**Calculated maximum zone-centre phonon frequency without LO shift, net spin moment per atom and degree of spin polarisation near the Fermi level for crystals of space group P4mm**

The table below gives the maximum zone-centre phonon frequency without LO shift, net spin moment per atom and degree of spin polarisation near the Fermi level of 6 crystals of space group P4mm, calculated with PBEsol in VASP.

```
crystal   max. phonon at Γ, no LO shift (cm⁻¹)  net moment per atom (μB)  degree of spin polarisation (%)
TiAlNiCu                                   306                      0.08                             8.08
MnFeCoNi                                   293                      0.89                            13.64
CoNiCu2                                    291                      0.51                            53.59
FeCoNi2                                    287                      1.34                            62.10
MnFeNiPd                                   266                      1.85                            50.22
CoNiPdPt                                   254                      0.82                            59.84
```

The degree of spin polarisation near the Fermi level and the maximum zone-centre phonon frequency without LO shift broadly move in opposite directions: entries whose degree of spin polarisation near the Fermi level is higher mostly have a maximum zone-centre phonon frequency without LO shift that is lower. An exception is CoNiCu2 compared with MnFeNiPd: although the degree of spin polarisation near the Fermi level of CoNiCu2 is higher (53.59 % against 50.22 %), its maximum zone-centre phonon frequency without LO shift is higher (291 cm⁻¹ against 266 cm⁻¹).